Calculated densities of states near the Fermi level of crystals of two elements

I calculated the densities of states near the Fermi level of 9 crystals of two elements with AM05, using Elk, and collected the results in the table below. All structures come from an earlier relaxation with r2SCAN, and I used them as they were. Note on the mean atomic mass: it is derived from the formula, not from the calculations.

| crystal | mean atomic mass (u) | DOS within 0.2 eV of the Fermi level (states/eV per atom) |
|---|---|---|
| CdO (rock salt) | 64 | 0.25 |
| TaB2 (P6/mmm) | 68 | 0.33 |
| Cu3Ag2 (R-3m) | 81 | 0.29 |
| NbMo (P2/m) | 94 | 0.63 |
| NbMo (Imm2) | 94 | 0.63 |
| HfC (rock salt) | 95 | 0.15 |
| In2Co (P4/mmm) | 96 | 0.69 |
| PdTe (zinc blende) | 117 | 0.82 |
| PdTe (wurtzite) | 117 | 0.85 |

I see a tendency for crystals with a higher mean atomic mass to have a higher density of states near the Fermi level too, with some exceptions. HfC has a higher mean atomic mass than TaB2 (95 u against 68 u), yet its density of states near the Fermi level is lower (0.15 states/eV per atom against 0.33 states/eV per atom). Although NbMo (P2/m) (94 u) and HfC (95 u) are close in mean atomic mass, their density of states near the Fermi level differs clearly, with 0.63 states/eV per atom for NbMo (P2/m) against 0.15 states/eV per atom for HfC.